Films that contain hydrogen compared by work function and surface energy

This table covers 17 films that contain hydrogen. For each, it gives the work function and surface energy, calculated with PBE in VASP 6.6.1.

```
crystal	crystal structure	film	work function (eV)	surface energy (J/m²)
Sr2CoH6(111)	Fm-3m	12.9 Å	1.250	0.5
LaScH4(11-20)	R-3m	3.7 Å	2.217	0.8
PrH3O3(0001)	P6_3/m	7.5 Å	2.637	0.5
LuH2(111)	fluorite	5.8 Å	2.849	0.9
TiH2(110)	fluorite	7.8 Å	3.174	1.6
SrGa2H2(11-20)	P-3m1	6.7 Å	3.543	0.9
TiMoHN(11-20)	R3m	8.9 Å	3.544	2.3
ZrCoH3(100)	Cmcm	7.1 Å	3.722	1.7
LaNiSnH2(11-20)	P6_3/mmc	6.7 Å	3.743	1.1
ZrH(101)	P4_2/mmc	8.2 Å	3.885	1.5
FeH4Cl2O2(110)	C2/m	17.3 Å	4.204	0.1
Ni2H(11-20)	R-3m	3.8 Å	4.333	1.9
LiAgH3(11-20)	R3c	7.5 Å	4.395	0.2
TaVH(010)	Fdd2	9.1 Å	4.402	1.9
NiH(001)	rock salt	11.2 Å	4.792	1.2
FeHSe2(010)	Pnnm	5.9 Å	4.800	0.2
NiHI(11-20)	P6_3/mmc	8.8 Å	5.252	0.2
```

NiHI(11-20) has the largest work function, 5.252 eV. Sr2CoH6(111) has the smallest work function, 1.250 eV. No clear trend connects the work function with the surface energy in this set.

For the 4 crystals that contain nickel, the work function averages 4.530 eV. The remaining crystals average 3.432 eV. The work function of NiH(001) (4.792 eV) is close to that of FeHSe2(010) (4.800 eV). The surface energy, however, is 1.2 J/m² for NiH(001) and 0.2 J/m² for FeHSe2(010).